The table lists the lattice parameter c and formation energy of 8 crystals of space group Pmn2_1 that contain palladium, calculated with SevenNet-l3i5 in SevenNet 0.13.0.

```
crystal,c (Å),formation energy (eV/atom)
Pd2SiGe,6.277,-0.5032
PdPtGe2,6.261,-0.4842
PdPtSiGe,6.183,-0.5745
NiPdGe2,5.929,-0.3637
NiPdSiGe,5.922,-0.4228
NiPdSi2,5.874,-0.4929
NiPdB,4.977,-0.1758
Co6NiPd,4.330,0.0282
```

On the whole, the formation energy tends to be lower where the lattice parameter c is larger. NiPdGe2 does not follow this pattern: its lattice parameter c is larger than that of NiPdSi2 (5.929 Å against 5.874 Å), yet its formation energy is higher (-0.3637 eV/atom against -0.4929 eV/atom). The 5 crystals that contain germanium have a mean lattice parameter c of 6.114 Å. For the remainder the mean is 5.060 Å. Pd2SiGe has the largest lattice parameter c in the table, at 6.277 Å, while Co6NiPd has the smallest, at 4.330 Å.